### Work function, surface energy and maximum atomic spin moment of films with (11-20) faces

This file holds work function, surface energy and maximum atomic spin moment for 7 films with (11-20) faces. The values come from LDA calculations run in VASP 6.6.1.

| crystal | crystal structure | film | work function (eV) | surface energy (J/m²) | max. spin moment of an atom (μB) |
|---|---|---|---|---|---|
| MnTe(11-20) | NiAs type | 6.1 Å | 4.63 | 1.1 | 2.609 |
| MnBi(11-20) | NiAs type | 4.1 Å | 4.43 | 0.8 | 2.998 |
| NaFeO2(11-20) | R-3m | 7.1 Å | 3.46 | 1.5 | 2.568 |
| NiPd(11-20) | R-3m | 5.3 Å | 5.13 | 2.3 | 0.882 |
| NiPt(11-20) | R-3m | 6.7 Å | 5.17 | 2.6 | 0.767 |
| CoIr(11-20) | R-3m | 7.8 Å | 4.96 | 3.3 | 1.480 |
| TiClF(11-20) | P6_3/mmc | 6.1 Å | 4.17 | -0.2 | 0.648 |

In most cases, the work function is larger where the surface energy is higher. This is a tendency, not a rule. One exception is NaFeO2(11-20). It has a higher surface energy than MnBi(11-20) (1.5 J/m² against 0.8 J/m²), but its work function is smaller (3.46 eV against 4.43 eV).